# Calculated electron affinity, ionisation energy and minimum direct gap across films with (110) faces

We calculated the electron affinity, ionisation energy and minimum direct gap of 19 films with (110) faces. The method was r2SCAN, and the program was VASP. The results fill the table below. The crystal structures were relaxed beforehand with a different method, PBEsol.

| crystal | crystal structure | film | electron affinity (eV) | ionisation energy (eV) | minimum direct gap (eV) |
|---|---|---|---|---|---|
| SnSeS(110) | I4_1md | 10.6 Å | 5.191 | 6.006 | 0.81 |
| ZnSnSb2(110) | – | 9 Å, Sb at the surface | 4.499 | 4.680 | 0.76 |
| AlP(110) | zinc blende | 7.7 Å | 4.358 | 6.062 | 2.09 |
| MgSiAs2(110) | I-42d | 12.6 Å | 4.310 | 5.493 | 1.19 |
| Hg2TeSe(110) | – | 9 Å, Te at the surface | 4.251 | 4.971 | 0.72 |
| Sn4Pb2Te3Se3(110) | P2/m | 11.3 Å | 4.241 | 4.615 | 0.37 |
| TiO2(110) | I4_1/amd | 6.7 Å | 4.233 | 6.812 | 2.58 |
| Al2GaN3(110) | – | 9 Å, Ga at the surface | 4.104 | 4.748 | 0.64 |
| In2SbAs(110) | – | 9 Å, As at the surface | 4.019 | 4.918 | 0.90 |
| CdTe(110) | zinc blende | 18.4 Å | 3.858 | 5.480 | 1.62 |
| NbGaO4(110) | C2/m | 10.8 Å | 3.649 | 7.492 | 3.90 |
| GaAs(110) | zinc blende | 4.0 Å | 3.625 | 5.448 | 2.04 |
| Pb2SeS(110) | P4/mmm | 12.0 Å | 3.160 | 4.500 | 1.34 |
| CaTe(110) | – | 9 Å, Ca at the surface | 2.656 | 4.616 | 2.16 |
| AlN(110) | zinc blende | 18.6 Å | 2.574 | 5.894 | 3.46 |
| BaTe(110) | rock salt | 19.7 Å | 2.540 | 4.084 | 1.59 |
| CaSO4(110) | F-43m | 9.0 Å | 2.110 | 6.969 | 4.86 |
| BaZnF4(110) | Cmc2_1 | 4.0 Å | 1.511 | 7.162 | 5.69 |
| NaF(110) | rock salt | 16.4 Å | 0.784 | 6.606 | 5.82 |

The ionisation energy ranges from 4.084 eV for BaTe(110) up to 7.492 eV for NbGaO4(110). As a rule, the minimum direct gap goes up with the ionisation energy. It is a tendency, not a law. Not every crystal fits. SnSeS(110) has a higher ionisation energy than CaTe(110), 6.006 eV against 4.616 eV. Yet its minimum direct gap is smaller, 0.81 eV against 2.16 eV. On average, the ionisation energy is 7.091 eV for the 3 crystals that contain oxygen, and 5.330 eV for the others.